**Films that contain tellurium: ionisation energy, band gap and surface energy**

We collect here the ionisation energy, band gap and surface energy of 10 films that contain tellurium. PBE calculations in Quantum ESPRESSO provide every value.

| crystal | crystal structure | film | ionisation energy (eV) | band gap (eV) | surface energy (J/m²) |
|---|---|---|---|---|---|
| CdSnTe3(11-20) | R3m | 4.4 Å | 5.025 | 1.081 | 0.017 |
| PbTe(001) | rock salt | 6.6 Å | 4.582 | 1.245 | 0.113 |
| BiSb3Te4Se2(010) | Cm | 4.2 Å | 5.043 | 1.471 | 0.145 |
| GeSn4Te4Se(11-20) | R3m | 4.4 Å | 4.627 | 0.806 | 0.157 |
| B2Te5(100) | I4/m | 8.0 Å | 4.918 | 0.865 | 0.159 |
| Zn5TeSe4(100) | I-4m2 | 6.2 Å | 5.336 | 1.543 | 0.314 |
| Li2Te(110) | antifluorite | 11.5 Å | 5.100 | 2.608 | 0.324 |
| BaCd2TeC(11-20) | P3m1 | 4.4 Å | 3.400 | 0.683 | 0.344 |
| Mg5Te2S3(100) | I-4m2 | 8.6 Å | 5.427 | 2.141 | 0.398 |
| LaSbTe(100) | P4/nmm | 8.8 Å | 4.427 | 0.205 | 0.630 |

The band gap and the ionisation energy mostly rise together in this table. PbTe(001) and B2Te5(100) run against this trend: PbTe(001) has the larger band gap (1.245 eV against 0.865 eV), yet its ionisation energy is lower, 4.582 eV against 4.918 eV.